## Volume per atom and density of crystals of three elements

For 13 crystals of three elements I computed the volume per atom and density using PET-OMAD-S as implemented in UPET. The values are collected below. The mean atomic mass is determined by the formula and is not a computed result.

```
crystal,structure,volume per atom (Å³),density (g/cm³),mean atomic mass (u)
CsAsI4,Cmmm,48.4,4.090,119.24
Sc6As2S,C2/m,19.7,4.226,50.18
Cs2PdBr6,Fm-3m,32.8,4.796,94.63
Al5InN6,P-3m1,9.0,5.137,27.81
Sr2OsH6,Fm-3m,11.9,5.742,41.28
Ge2TeSe,R-3m,23.6,6.196,87.96
Zr4GeO10,I4/mmm,10.5,6.285,39.83
Mg4CdAg5,P4/mmm,17.7,7.017,74.90
MgPb2Se3,P-3m1,25.7,7.289,112.60
ZrCoAs,half-Heusler,16.1,7.737,75.03
Ti3Co7Mo3,R3m,12.3,8.788,64.92
W2Si3Ge,Amm2,13.8,10.551,87.43
ZrTa3C4,C2/m,11.3,12.526,85.26
```

On the whole, the volume per atom is larger where the mean atomic mass is higher. Compare ZrTa3C4 with Sc6As2S: the first has the higher mean atomic mass (85.26 u against 50.18 u) and still the smaller volume per atom (11.3 Å³ against 19.7 Å³). The largest volume per atom here belongs to CsAsI4, at 48.4 Å³. At the other end is Al5InN6, with 9.0 Å³.